Computed minimum optical phonon frequency and minimum direct gap for crystals that contain bismuth

We calculated the minimum optical phonon frequency and minimum direct gap of 10 crystals that contain bismuth with LDA, using CP2K 2026.2, and list them in the following table.

| crystal | min. optical phonon at Γ (cm⁻¹) | minimum direct gap (eV) |
|---|---|---|
| YBiSe2S (R3m) | 53 | 1.1 |
| GeBi2Sb2Te7 (P-3m1) | 19 | 0.2 |
| YBiI6 (R3) | 36 | 2.7 |
| Ca4Bi2O (I4/mmm) | 62 | 1.0 |
| Al3BiO6 (R3) | 134 | 2.6 |
| Al3BiAsP (Imm2) | 59 | 0.8 |
| CuBiAsCl (P3m1) | 32 | 0.7 |
| InBiSe3 (C2/m) | 44 | 0.3 |
| CuBiO2 (Pma2) | -155 | 0.9 |
| KBi4IO6 (P6/mmm) | -82 | 1.8 |

The table shows no clear relation between minimum optical phonon frequency and minimum direct gap. GeBi2Sb2Te7 sits at the bottom of the minimum direct gap range with 0.2 eV, and YBiI6 at the top with 2.7 eV.

The table reports phonon frequencies. Negative values correspond to imaginary frequencies and indicate that the structure cannot remain stable in this form.